The formation energy, phonon-limited resistivity at 300 K, Drude plasma energy and mean nearest-neighbour distance below are computed values. We got them with r2SCAN in the unnamed plane-wave code, for 10 crystals that contain silver.

| crystal | structure | formation energy (eV/atom) | resistivity from phonons at 300 K (μΩ cm) | Drude plasma energy (eV) | mean nearest-neighbour distance (Å) |
|---|---|---|---|---|---|
| Y3Zn2Ag | P4/mmm | -0.3863 | 47 | 3.687 | 3.0926 |
| InAg3 | I4/mmm | -0.0484 | 5 | 8.732 | 2.9524 |
| In2Ag | P4/mmm | -0.0469 | 11 | 7.365 | 2.9031 |
| In4AgAu | P4/mmm | -0.1831 | 9 | 7.547 | 2.8507 |
| SrGa2Ag3 | P6/mmm | -0.2350 | 32 | 5.311 | 2.8299 |
| Al5Ag | Pmmm | 0.0206 | 5 | 9.464 | 2.8280 |
| CuAg3 | I4/mmm | 0.0900 | 2 | 9.040 | 2.8207 |
| TiAl2Ag | P-6m2 | -0.2236 | 24 | 3.846 | 2.7944 |
| AgPt5 | P4/mmm | 0.0020 | 17 | 6.084 | 2.7802 |
| Al2NiAg | Heusler | -0.2523 | 7 | 7.194 | 2.6192 |

Now compare the Drude plasma energy with the phonon-limited resistivity at 300 K. A higher Drude plasma energy mostly comes with a lower phonon-limited resistivity at 300 K. But look at In2Ag and Al2NiAg. In2Ag has the higher Drude plasma energy, 7.365 eV against 7.194 eV. Yet its phonon-limited resistivity at 300 K is higher: 11 μΩ cm against 7 μΩ cm. For the Drude plasma energy, the two ends are Al5Ag at 9.464 eV and Y3Zn2Ag at 3.687 eV.